The maximum zone-centre phonon frequency without LO shift and basal-plane lattice thermal conductivity at 300 K of crystals that contain oxygen

The following data cover 7 crystals that contain oxygen. Their maximum zone-centre phonon frequency without LO shift and basal-plane lattice thermal conductivity at 300 K were calculated with r2SCAN, using VASP. Unlike the other values, the mean atomic mass is fixed by the formula and was not calculated.

| crystal | max. phonon at Γ, no LO shift (cm⁻¹) | mean atomic mass (u) | basal-plane lattice thermal conductivity at 300 K (W/(m K)) |
|---|---|---|---|
| CaAlSbO (P6_3mc) | 785.3 | 51.20 | 3.81 |
| Al2CO (I-42d) | 830.3 | 20.49 | 40.05 |
| KAlC2O6 (R-3) | 1455.4 | 18.61 | 7.36 |
| MgCd2O3 (P3m1) | 596.4 | 49.52 | 15.72 |
| AlGaAg2O4 (P-3m1) | 743.2 | 47.06 | 28.72 |
| SiO2 (P3_221) | 1166.1 | 20.03 | 5.64 |
| ZrO2 (P4_2/nmc) | 648.2 | 41.07 | 6.01 |

The values of maximum zone-centre phonon frequency without LO shift span the interval between MgCd2O3, with 596.4 cm⁻¹, and KAlC2O6, with 1455.4 cm⁻¹. On the whole, a higher mean atomic mass goes with a lower maximum zone-centre phonon frequency without LO shift. Compare CaAlSbO with ZrO2: the mean atomic mass is 51.20 u for CaAlSbO and 41.07 u for ZrO2, so higher for CaAlSbO, whereas the maximum zone-centre phonon frequency without LO shift of CaAlSbO, 785.3 cm⁻¹, is higher than that of ZrO2, 648.2 cm⁻¹.